For this exercise we computed the density of states near the Fermi level, mean nearest-neighbour distance, Poisson's ratio and Drude plasma energy of 12 crystals that contain titanium with r2SCAN, using the unnamed plane-wave code, and collected the results in the following table.

```
crystal     structure  DOS within 0.2 eV of the Fermi level (states/eV per atom)  mean nearest-neighbour distance (Å)  Poisson's ratio  Drude plasma energy (eV)
TiNbMo2       Heusler                                                      1.099                                 2.76            0.414                     7.763
TiTaAlRh         P4mm                                                      0.624                                 2.74            0.282                     3.583
TiWGe2           P4mm                                                      0.479                                 2.67            0.271                     5.268
YTiGa          P4/nmm                                                      0.964                                 2.84            0.265                     2.645
TiNbMoC2          R3m                                                      0.324                                 2.13            0.256                     4.191
Ti3AlC          Pm-3m                                                      0.565                                 2.26            0.228                     3.155
TiMoSi2Ge2       F222                                                      0.387                                 2.54            0.214                     3.227
Hf2TiCN2        P-3m1                                                      0.334                                 2.23            0.213                     5.837
HfTiCN         P4/mmm                                                      0.277                                 2.21            0.199                     5.999
TiTaSi2Ge2       F222                                                      0.269                                 2.57            0.199                     4.305
HfTiSi4          F222                                                      0.317                                 2.58            0.187                     5.567
TiVSi4           F222                                                      0.311                                 2.49            0.179                     3.905
```

There is a general tendency in the table for the Poisson's ratio to increase as the density of states near the Fermi level increases. You can see an exception in TiMoSi2Ge2 and TiNbMoC2: TiMoSi2Ge2 has the higher density of states near the Fermi level of the two, 0.387 states/eV per atom compared with 0.324 states/eV per atom, and still its Poisson's ratio (0.214) is lower than that of TiNbMoC2 (0.256). For the 4 crystals in the table that contain silicon, the Poisson's ratio averages 0.195. The other crystals have a mean Poisson's ratio of 0.266. The Poisson's ratio is highest for TiNbMo2, at 0.414, and lowest for TiVSi4, at 0.179.